The table lists substitution energy and maximum gap near the Fermi level for 7 titanium-doped crystals. All values were calculated with PBEsol in VASP.

| crystal | crystal structure | defect | substitution energy (eV) | max. gap near the Fermi level (eV) |
|---|---|---|---|---|
| ZrHfO4 | P-4m2 | Ti-doped, cell of 24 atoms | 1.41 | 3.50 |
| ZrO2 | P4_2/nmc | Ti-doped, cell of 24 atoms | 1.37 | 3.49 |
| Zr3HfO8 | I-42m | Ti-doped, cell of 24 atoms | 1.47 | 3.35 |
| GaAl3N4 | Pm-3m | Ti-doped, cell of 32 atoms | -1.79 | 2.64 |
| Ba3In2O5F2 | I4/mmm | Ti-doped, cell of 24 atoms | -3.61 | 1.93 |
| YScInN3 | P3m1 | Ti-doped, cell of 24 atoms | 1.09 | 0.80 |
| Ga2InN3 | P6_3mc | Ti-doped, cell of 36 atoms | -2.86 | 0.47 |

On the whole, substitution energy follows maximum gap near the Fermi level: where the maximum gap near the Fermi level is larger, the substitution energy tends to be higher. The trend does not hold for Ti-doped ZrHfO4 and Ti-doped Zr3HfO8. Although the maximum gap near the Fermi level of Ti-doped ZrHfO4 is larger (3.50 eV versus 3.35 eV), its substitution energy is lower (1.41 eV versus 1.47 eV). The 3 crystals that contain indium have a mean maximum gap near the Fermi level of 1.07 eV, the others one of 3.25 eV. Each defect is neutral, and atoms added or removed are exchanged with the pure elements.